Crystals that contain iron: formation energy and net spin moment per atom

For 13 crystals that contain iron, we calculated the formation energy and net spin moment per atom with PBE, using VASP 6.6.1. The results are collected in the table that follows. Unlike the other columns, the mean atomic mass requires no calculation of the crystal. The formula alone fixes it.

| crystal | mean atomic mass (u) | formation energy (eV/atom) | net moment per atom (μB) |
|---|---|---|---|
| FeH2SeO5 (C2/c) | 24.1 | −0.863 | 0.44 |
| AlGaFe2F10 (C2/m) | 28.5 | −2.555 | 0.57 |
| FeCoNi4B6 (Cm) | 34.5 | −0.293 | 0.05 |
| Ba2FeNiO6 (P4/mmm) | 48.5 | −1.655 | 0.52 |
| MnFeCoNi2 (Pm) | 57.4 | 0.044 | 1.73 |
| MnFe2Ni9 (Cmmm) | 57.9 | −0.103 | 1.22 |
| Zn2Fe3Ni5 (P4/mmm) | 59.2 | −0.119 | 1.01 |
| LaGaFe5 (Pnma) | 69.7 | −0.028 | 1.49 |
| Fe9Ir3B4 (Pm) | 70.2 | −0.211 | 1.27 |
| Ta4VFe5B5 (Pmmn) | 73.9 | −0.579 | 0.20 |
| LuFe2GeC (Cmcm) | 74.3 | −0.416 | 0.00 |
| La2AlFeSe6 (P4/mmm) | 83.4 | −0.964 | 0.32 |
| TlFe3Sn (Pnma) | 98.1 | 0.273 | 1.37 |

There is a general tendency in the table for a larger net spin moment per atom to go along with a higher formation energy. The tendency does not hold everywhere. Compared with FeCoNi4B6, AlGaFe2F10 has a larger net spin moment per atom (0.57 μB against 0.05 μB) but a lower formation energy (−2.555 eV/atom against −0.293 eV/atom). Likewise, when Ba2FeNiO6 is compared with LuFe2GeC, the net spin moment per atom is larger for Ba2FeNiO6 (0.52 μB, against 0.00 μB for LuFe2GeC), but the formation energy of Ba2FeNiO6 is lower than that of LuFe2GeC, with −1.655 eV/atom against −0.416 eV/atom.